### Computed band gaps for crystals of space group C2/m

Here we summarize HSE06@PBE calculations in GPAW 26.7.0 of the band gaps for 17 crystals of space group C2/m. Structure relaxation had been done separately, with PBEsol. The mean atomic mass is included for reference and follows from the formula, not from any calculation.

<table>
<tr><th>crystal</th><th>mean atomic mass (u)</th><th>band gap (eV)</th></tr>
<tr><td>MgSiO3</td><td>20.1</td><td>6.50</td></tr>
<tr><td>NaLiCO3</td><td>15.0</td><td>6.26</td></tr>
<tr><td>Y2Hf2O7</td><td>58.8</td><td>5.96</td></tr>
<tr><td>CaMgC2N4</td><td>18.1</td><td>4.89</td></tr>
<tr><td>Mg2ZnO3</td><td>27.0</td><td>4.65</td></tr>
<tr><td>Mg8ZnCdO10</td><td>26.6</td><td>4.51</td></tr>
<tr><td>Al6GaInN8</td><td>28.7</td><td>3.72</td></tr>
<tr><td>ZrHfSi2Ge4O16</td><td>36.3</td><td>3.68</td></tr>
<tr><td>Ge3SnO8</td><td>38.7</td><td>3.04</td></tr>
<tr><td>Mg5ZnS6</td><td>31.6</td><td>2.92</td></tr>
<tr><td>AgSbO2</td><td>65.4</td><td>2.70</td></tr>
<tr><td>K2LaYTe4</td><td>102.1</td><td>2.05</td></tr>
<tr><td>NaInTeSe</td><td>86.1</td><td>1.95</td></tr>
<tr><td>Ba4P2ClF</td><td>83.2</td><td>1.78</td></tr>
<tr><td>ZnAl4SnO8</td><td>30.0</td><td>1.34</td></tr>
<tr><td>Bi4BrNO4</td><td>99.4</td><td>1.25</td></tr>
<tr><td>Pb5Te2Se3</td><td>152.8</td><td>0.70</td></tr>
</table>

- The band gap is largest for MgSiO3, with 6.50 eV, and smallest for Pb5Te2Se3, with 0.70 eV.
- The mean atomic mass and the band gap tend to move in opposite directions, so a higher mean atomic mass usually comes with a smaller band gap.
- The trend does not hold for Y2Hf2O7 and Al6GaInN8. With 58.8 u against 28.7 u, Y2Hf2O7 has the higher mean atomic mass, and still its band gap, at 5.96 eV, is larger than that of Al6GaInN8, at 3.72 eV.
- A second exception is AgSbO2 against ZnAl4SnO8: AgSbO2 has the higher mean atomic mass (65.4 u against 30.0 u), yet its band gap of 2.70 eV is larger than the 1.34 eV of ZnAl4SnO8.
- Averaged over the 3 crystals that contain tellurium, the band gap is 1.57 eV. For the rest of the table it is 3.80 eV.